# Substitution energy, density of states near the Fermi level, distance to the site's neighbours and change in volume per atom of point defects in crystals that contain yttrium

Below are the substitution energy, density of states near the Fermi level, distance to the site's neighbours and change in volume per atom of 11 point defects in crystals that contain yttrium. They were calculated with the unnamed code, using r2SCAN.

| crystal | crystal structure | defect | substitution energy (eV) | DOS within 0.4 eV of the Fermi level (states/eV per atom) | mean distance to neighbours (Å) | change in volume (%) |
|---|---|---|---|---|---|---|
| YNbN2 | P6_3/mmc | Zr-doped, cell of 32 atoms | -0.8 | 0.130 | 2.293 | 1.01 |
| YSi2 | I4_1/amd | Ga-doped, cell of 54 atoms | -0.4 | 0.400 | 2.388 | 0.20 |
| YIr2Si2 | I4/mmm | Sn-doped, cell of 25 atoms | 2.0 | 0.296 | 2.593 | 2.74 |
| YC2 | I4/mmm | La-doped, cell of 24 atoms | 0.4 | 0.261 | 2.725 | 2.90 |
| Y4ScAs5 | I4/m | Hf-doped, cell of 40 atoms | 0.7 | 0.111 | 2.786 | -0.48 |
| YB4 | P4/mbm | Zr-doped, cell of 40 atoms | 1.1 | 0.113 | 2.795 | -1.07 |
| Y5Si3 | P6_3/mcm | Zr-doped, cell of 32 atoms | 0.3 | 0.605 | 3.000 | -1.35 |
| Y2Ga8Cu | P4/mmm | Al-doped, cell of 33 atoms | 0.2 | 0.326 | 3.012 | 0.01 |
| YMgAg | P-62m | Zr-doped, cell of 27 atoms | 1.0 | 0.802 | 3.197 | -1.62 |
| YRu2Si2 | I4/mmm | Ce-doped, cell of 25 atoms | 0.2 | 0.648 | 3.228 | 0.41 |
| YAl2 | cubic Laves | Zr-doped, cell of 24 atoms | 0.2 | 0.441 | 3.244 | -1.76 |

Zr-doped YAl2 had the largest distance to the site's neighbours in the table (3.244 Å), and Zr-doped YNbN2 had the smallest distance to the site's neighbours (2.293 Å). Change in volume per atom and distance to the site's neighbours tended to move in opposite directions: where the change in volume per atom was larger, the distance to the site's neighbours was mostly smaller. One exception was Ce-doped YRu2Si2: its change in volume per atom was larger than that of Zr-doped YB4 (0.41 % against -1.07 %), yet its distance to the site's neighbours was larger (3.228 Å against 2.795 Å).

The defects were neutral, and their energies were for atoms exchanged with the pure elements.